Below are the volume per atom, band gap and density of 12 crystals of space group I-42m. All values come from rev-vdW-DF2 calculations run in VASP 6.6.1.

```
crystal,volume per atom (Å³),band gap (eV),density (g/cm³)
Cu2HgPbTe4,31.4,0.00,6.9
Si3GeO8,11.0,3.66,3.6
ZnCu2GeS4,18.9,0.28,4.3
ZnGa2S4,20.7,1.87,3.8
CdCu2GeTe4,29.0,0.00,5.9
AlPO4,12.1,4.65,2.8
CdAg2GeTe4,32.3,0.00,5.8
Li2AlGaI8,34.8,0.00,4.5
SiGe3S8,21.9,0.93,3.2
Cu2HgSnTe4,30.6,0.00,6.5
Cu2WS4,21.1,1.44,4.9
TiZnCu2S4,19.0,0.58,4.0
```

As a rule, the volume per atom falls as the band gap rises, although individual crystals deviate. One exception is Cu2WS4 compared with ZnCu2GeS4. Its band gap of 1.44 eV exceeds the 0.28 eV of ZnCu2GeS4, while its volume per atom of 21.1 Å³ is larger than the 18.9 Å³ of ZnCu2GeS4. Averaged over the 4 crystals that contain tellurium, the volume per atom is 30.8 Å³. For the rest of the table the mean is 19.9 Å³.